**Worked example: Debye temperature, minimum optical phonon frequency, bulk modulus and longitudinal speed of sound of crystals of the Cu3Au type**

The Debye temperature, minimum optical phonon frequency, bulk modulus and longitudinal speed of sound of 7 crystals of the Cu3Au type were calculated with LDA. The program was SIESTA 5.4.2. The results are in the table.

\begin{tabular}{lrrrr}
\hline
crystal & elastic Debye temperature (K) & min. optical phonon at Γ (cm⁻¹) & bulk modulus (GPa) & longitudinal speed of sound (km/s) \\
\hline
Mg3P & 361 & 97.70 & 55 & 5.866 \\
Au3Sn & 127 & 65.07 & 148 & 3.228 \\
PdIr3 & 386 & 114.85 & 359 & 5.290 \\
FeNi3 & 557 & 208.98 & 269 & 6.794 \\
AgMo3 & 408 & 161.87 & 261 & 6.012 \\
PdPt3 & 271 & 132.36 & 301 & 4.521 \\
GaAu3 & 134 & 58.36 & 163 & 3.345 \\
\hline
\end{tabular}

Sort the crystals by minimum optical phonon frequency. The Debye temperature then mostly grows as well. So a higher minimum optical phonon frequency tends to mean a higher Debye temperature. Au3Sn has a higher minimum optical phonon frequency than GaAu3 (65.07 cm⁻¹ against 58.36 cm⁻¹). Yet its Debye temperature is lower: 127 K against 134 K. Of all the crystals, FeNi3 has the highest minimum optical phonon frequency. It is 208.98 cm⁻¹. At the other end stands GaAu3, with 58.36 cm⁻¹.